Table of volume per atom, bulk modulus, estimated Vickers hardness and longitudinal speed of sound for crystals of space group Cm

The following table reports calculated volume per atom, bulk modulus, estimated Vickers hardness and longitudinal speed of sound for 12 crystals of space group Cm. The calculations were made with SevenNet-l3i5, and SevenNet was used throughout.

```
crystal        volume per atom (Å³)  bulk modulus (GPa)  estimated Vickers hardness (GPa)  longitudinal speed of sound (km/s)
AlGa3In2Sb6                   32.17               33.18                              2.39                                3.25
Al4InSb5                      31.40               43.47                              2.43                                3.84
Ga4InSb5                      30.93               26.77                              2.46                                3.00
Al3SbAs2                      26.06               59.86                              3.99                                5.04
Al2In3As3P2                   25.91               58.61                              4.67                                4.77
AlGa4SbAs3P                   24.20               60.53                              4.57                                4.64
AlGa4SbAs2P2                  23.55               63.56                              4.96                                4.88
Ga4In2AsP5                    23.08               61.70                              5.48                                4.99
AlGa6As5P2                    22.79               64.66                              4.97                                4.86
Al4As3P                       22.73               71.41                              4.98                                5.89
Al3GaIn2As3N3                 18.59               81.81                              3.83                                4.90
AlGa5P3N3                     15.50               83.76                              5.66                                5.42
```

The longitudinal speed of sound ranges from 3.00 km/s for Ga4InSb5 to 5.89 km/s for Al4As3P. In general, a higher longitudinal speed of sound is accompanied by a higher bulk modulus, though the relation is not strict. Compare Al3SbAs2 and AlGa6As5P2: the longitudinal speed of sound is higher for Al3SbAs2 (5.04 km/s against 4.86 km/s), whereas the bulk modulus of Al3SbAs2 is lower (59.86 GPa against 64.66 GPa). This does not follow the tendency.